For 8 crystals of three elements I computed the mean nearest-neighbour distance and Drude plasma energy with r2SCAN+rVV10 in the unnamed plane-wave code. The table gives the results.

| crystal | mean nearest-neighbour distance (Å) | Drude plasma energy (eV) |
|---|---|---|
| Sc3CuO (Pm-3m) | 2.33 | 1.92 |
| MgSc3O (Pm-3m) | 2.42 | 2.86 |
| Sc3GaO (Pm-3m) | 2.34 | 3.67 |
| Sc3AlO (Pm-3m) | 2.36 | 3.75 |
| Al2NiRu (Heusler) | 2.53 | 4.87 |
| Al2CoRu (Heusler) | 2.52 | 5.97 |
| Al2RhRu (Heusler) | 2.57 | 6.51 |
| NiAuSn2 (P-3m1) | 2.62 | 6.52 |

The highest Drude plasma energy I found is that of NiAuSn2 (6.52 eV). The lowest Drude plasma energy is that of Sc3CuO (1.92 eV). In general, where the Drude plasma energy is higher, the mean nearest-neighbour distance tends to be larger too.

Sc3GaO and MgSc3O go against this. Sc3GaO has the higher Drude plasma energy of the two (3.67 eV against 2.86 eV), but its mean nearest-neighbour distance of 2.34 Å is smaller than the 2.42 Å of MgSc3O. The 4 crystals that contain oxygen have a mean Drude plasma energy of 3.05 eV, the others one of 5.97 eV.